## Crystals that contain lead: maximum zone-centre phonon frequency without LO shift, mean nearest-neighbour distance, density and minimum optical phonon frequency

The maximum zone-centre phonon frequency without LO shift, mean nearest-neighbour distance, density and minimum optical phonon frequency were calculated for 10 crystals that contain lead. The method is PBEsol. The program is VASP 6.6.1.

| crystal | structure | max. phonon at Γ, no LO shift (cm⁻¹) | mean nearest-neighbour distance (Å) | density (g/cm³) | min. optical phonon at Γ (cm⁻¹) |
|---|---|---|---|---|---|
| CaLi2PbO4 | I-42m | 534.9 | 2.038 | 5.51 | 176 |
| PbF3 | Fm-3m | 470.6 | 2.130 | 4.87 | −34 |
| Li2PbO3 | C2/c | 608.6 | 2.155 | 6.97 | 83 |
| TaPb2BiO6 | C2/m | 742.6 | 2.130 | 10.05 | −52 |
| SrTi2PbO6 | Imm2 | 813.7 | 2.023 | 6.69 | −46 |
| HgPb2Te3 | P-3m1 | 109.9 | 3.127 | 8.84 | 39 |
| Si6SnPb | R3m | 438.4 | 2.443 | 4.35 | 45 |
| Si5Sn2Pb | Cmm2 | 415.5 | 2.481 | 4.79 | 32 |
| CaPbTe2 | R-3m | 175.9 | 3.180 | 6.39 | 61 |
| Li2Pb | antifluorite | 268.9 | 2.843 | 5.19 | 261 |

The largest value of the mean nearest-neighbour distance is 3.180 Å, for CaPbTe2. The smallest is 2.023 Å, for SrTi2PbO6. Crystals with a higher maximum zone-centre phonon frequency without LO shift mostly have a smaller mean nearest-neighbour distance. Li2PbO3 is an exception. Its maximum zone-centre phonon frequency without LO shift is higher than that of PbF3 (608.6 cm⁻¹ against 470.6 cm⁻¹). But its mean nearest-neighbour distance is larger: 2.155 Å against 2.130 Å. In the table, a negative phonon frequency stands for an imaginary frequency. An imaginary frequency means that the structure is not stable in this form.